Results for crystals that contain indium: band gaps

Using GPAW with HSE06@PBE, we computed the band gaps of 11 crystals that contain indium. The table gives the values. Before these calculations, all structures had already been relaxed with r2SCAN. Unlike the other columns, the mean atomic mass followed directly from the formula.

| crystal | structure | mean atomic mass (u) | band gap (eV) |
|---|---|---|---|
| Sr2NbInO6 | Fm-3m | 47.9 | 5.707 |
| Al2InAsP2 | Cm | 50.9 | 2.226 |
| Ga3InN4 | I-42m | 47.5 | 2.106 |
| Al2GaInSe6 | Cm | 71.2 | 2.079 |
| Ga2InP3 | P3m1 | 57.9 | 1.755 |
| Ga3InAsP3 | Cm | 61.5 | 1.736 |
| ZnIn2Se4 | I-42m | 87.3 | 1.679 |
| AlIn3AsP3 | Cm | 67.4 | 1.589 |
| AlGaIn2S6 | P-6m2 | 51.9 | 1.195 |
| Al3GaIn2SbAs5 | Cm | 73.1 | 1.184 |
| AlGaIn2As4 | P-42m | 78.3 | 0.974 |

- The band gap was largest for Sr2NbInO6 (5.707 eV) and smallest for AlGaIn2As4 (0.974 eV).
- There was a general trend in the table for the band gap to be smaller when the mean atomic mass was higher.
- The trend did not hold for Al2GaInSe6 and AlGaIn2S6: Al2GaInSe6 had the higher mean atomic mass (71.2 u, against 51.9 u for AlGaIn2S6), but its band gap, 2.079 eV, was larger than that of AlGaIn2S6, 1.195 eV.
- The trend also failed for ZnIn2Se4 and Al3GaIn2SbAs5. Although ZnIn2Se4 had a higher mean atomic mass than Al3GaIn2SbAs5 (87.3 u vs. 73.1 u), the band gap of ZnIn2Se4 (1.679 eV) was larger than that of Al3GaIn2SbAs5 (1.184 eV).